For 6 films with (100) faces, the surface energy and electron affinity were calculated with r2SCAN in VASP 6.6.1 and are given in the table.

```
crystal          crystal structure    film  surface energy (J/m²)  electron affinity (eV)
Mg2SeS(100)                   Pmmn   7.5 Å                  0.851                   3.274
ZnCd2Se2S(100)               I-4m2  10.5 Å                  0.409                   4.109
Al2InSbAs2(100)               Imm2  10.5 Å                  0.627                   4.243
ZrSO(100)                   P4/nmm  10.7 Å                  0.966                   4.288
Al4InSb4P(100)                 I-4  14.4 Å                  1.020                   4.475
NaNiO2(100)                   C2/m   5.0 Å                  1.250                   6.077
```

As a rule, a larger electron affinity goes with a higher surface energy, though not in every case. Compare ZnCd2Se2S(100) with Mg2SeS(100): electron affinity 4.109 eV against 3.274 eV, surface energy 0.409 J/m² against 0.851 J/m². The electron affinity of ZnCd2Se2S(100) is larger, yet its surface energy is lower.